For 6 crystals of four elements, the band gaps were calculated with PBE. The calculations were run in GPAW with local orbitals, and the results are collected in the table below. The structures were not relaxed at the level used here. They were relaxed beforehand with PBEsol. The mean atomic mass requires no calculation of the crystal. It is fixed by the composition.

<table>
<tr><th>crystal</th><th>structure</th><th>mean atomic mass (u)</th><th>band gap (eV)</th></tr>
<tr><td>Al2In2AsP3</td><td>Pm</td><td>56</td><td>1.06</td></tr>
<tr><td>AlGa3SbP3</td><td>R3m</td><td>56</td><td>0.54</td></tr>
<tr><td>HfSi2SnO8</td><td>I-4m2</td><td>40</td><td>2.74</td></tr>
<tr><td>TaSiSnC</td><td>P3m1</td><td>85</td><td>0.00</td></tr>
<tr><td>Mg2ZnCdS4</td><td>Pm</td><td>44</td><td>2.11</td></tr>
<tr><td>Li4GaAu2As</td><td>R3m</td><td>71</td><td>0.00</td></tr>
</table>

Crystals with a higher mean atomic mass tend to have a smaller band gap.

Band gaps calculated with PBE are usually smaller than measured ones.